Basal-plane phonon-limited resistivity at 300 K and electron mean free path at 300 K for a set of crystals of space group P-6m2

For 11 crystals of space group P-6m2, the basal-plane phonon-limited resistivity at 300 K and electron mean free path at 300 K given below were obtained from r2SCAN calculations carried out in the unnamed plane-wave code. The mean atomic mass listed in the table is obtained from the formula and does not depend on the calculations.

| crystal | basal-plane phonon-limited resistivity at 300 K (μΩ cm) | mean atomic mass (u) | electron mean free path at 300 K (nm) |
|---|---|---|---|
| Mo2P3 | 17.0 | 56.96 | 12.5 |
| Ti4InGeC2 | 16.5 | 50.37 | 9.5 |
| TaAlMoC | 17.7 | 78.97 | 7.1 |
| PtRu3 | 9.4 | 124.57 | 6.4 |
| TaNi6Si4 | 58.2 | 58.68 | 4.7 |
| TiNi6Si4 | 64.8 | 46.58 | 4.4 |
| Ta2W3C5 | 22.6 | 97.35 | 4.3 |
| Nb4AlSiN2 | 61.9 | 56.84 | 2.7 |
| V2W3C5 | 43.2 | 71.35 | 2.6 |
| HfWC2 | 55.2 | 96.59 | 1.9 |
| TiMoN2 | 83.3 | 42.96 | 1.5 |

A longer electron mean free path at 300 K is, for most entries, accompanied by a lower basal-plane phonon-limited resistivity at 300 K. TiNi6Si4 and V2W3C5 run counter to this tendency. With 4.4 nm, TiNi6Si4 has a longer electron mean free path at 300 K than V2W3C5 with 2.6 nm, but a higher basal-plane phonon-limited resistivity at 300 K: 64.8 μΩ cm compared with 43.2 μΩ cm. With 83.3 μΩ cm, TiMoN2 has the highest basal-plane phonon-limited resistivity at 300 K of all entries, whereas the basal-plane phonon-limited resistivity at 300 K of PtRu3, 9.4 μΩ cm, is the lowest.